### Calculated maximum zone-centre phonon frequency without LO shift, transverse speed of sound and elastic constant C12 of crystals of space group R-3m

Using UPET with PET-OMat-S, the maximum zone-centre phonon frequency without LO shift, transverse speed of sound and elastic constant C12 were calculated for each of 9 crystals of space group R-3m, and the table records the results.

```
crystal,"max. phonon at Γ, no LO shift (cm⁻¹)",transverse speed of sound (km/s),C12 (GPa)
CoNiGe4,231.2,2.118,102
ScTlTe2,228.9,1.817,16
Na2MgMn3O8,638.7,3.548,70
Al2Ni2Ag,325.8,2.608,110
BeSnSe2,295.6,1.590,55
Fe2PI,385.3,2.485,27
TaVB2,674.9,3.893,130
Cu4Ru,239.8,2.599,129
Zr2FePd3,309.0,2.500,93
```

The highest elastic constant C12 in the table belonged to TaVB2, at 130 GPa, while ScTlTe2 had the lowest elastic constant C12, at 16 GPa. On the whole, the elastic constant C12 was higher where the transverse speed of sound was higher. For Na2MgMn3O8 compared with CoNiGe4, the tendency was reversed. The transverse speed of sound was 3.548 km/s against 2.118 km/s, while the elastic constant C12 was 70 GPa against 102 GPa, so Na2MgMn3O8 had the higher transverse speed of sound and still the lower elastic constant C12. With a transverse speed of sound of 2.485 km/s, Fe2PI was close to Zr2FePd3 at 2.500 km/s. Their elastic constants C12, however, were clearly apart, at 27 GPa and 93 GPa.